**Properties of sheets that contain titanium: work function and density of states near the Fermi level**

Calculations with PBE in VASP supplied the work function and density of states near the Fermi level shown below for 11 sheets that contain titanium. The geometries were taken from an earlier relaxation with PBEsol.

```
crystal    work function (eV)  DOS within 0.2 eV of the Fermi level (states/eV per atom)
TiMoTe4                 4.801                                                      0.681
HfTiVS6                 5.742                                                      0.445
TiVPbS6                 5.992                                                      0.261
TiMo2S6                 5.678                                                      0.223
TiMo2Se6                5.124                                                      0.292
ZrTiSnTe6               5.014                                                      0.431
TiVS4                   5.561                                                      0.551
TiVSnS6                 5.812                                                      0.456
TiVTe4                  4.692                                                      0.554
ZrTiVS6                 5.713                                                      0.469
TiVO4                   6.255                                                      0.559
```

Sorting the crystals by density of states near the Fermi level leaves the work function without any clear pattern. Close agreement in density of states near the Fermi level between TiVTe4 and TiVO4 (0.554 states/eV per atom against 0.559 states/eV per atom) is not matched in work function, where the values are 4.692 eV and 6.255 eV.